On the work function and density of states near the Fermi level of films that contain titanium

Listed below are the work function and density of states near the Fermi level of 6 films that contain titanium, each of them calculated at the PBEsol level with GPAW with local orbitals. The geometries were not relaxed anew here, but taken from an earlier relaxation with PBE.

```
crystal          crystal structure                    film  work function (eV)  DOS within 0.2 eV of the Fermi level (states/eV per atom)
Hf2TiVSi4(100)                   –   7 Å, V at the surface                4.07                                                        0.7
Ti2AlGa(110)                P4/mmm                   6.0 Å                4.11                                                        1.2
HfTiSi2(100)                     –  7 Å, Ti at the surface                3.84                                                        0.6
Hf2TiNbSi4(100)                  –  7 Å, Nb at the surface                4.02                                                        0.7
Ti2O3(0001)                   R-3c                   9.3 Å                3.05                                                        1.0
ZrTiGe2(010)                  Amm2                   5.8 Å                4.01                                                        0.9
```

Of all the crystals listed, Ti2AlGa(110) shows the largest work function (4.11 eV), while the smallest work function belongs to Ti2O3(0001) (3.05 eV). The density of states near the Fermi level offers little guidance as to the work function here, since the two show no clear connection across the table.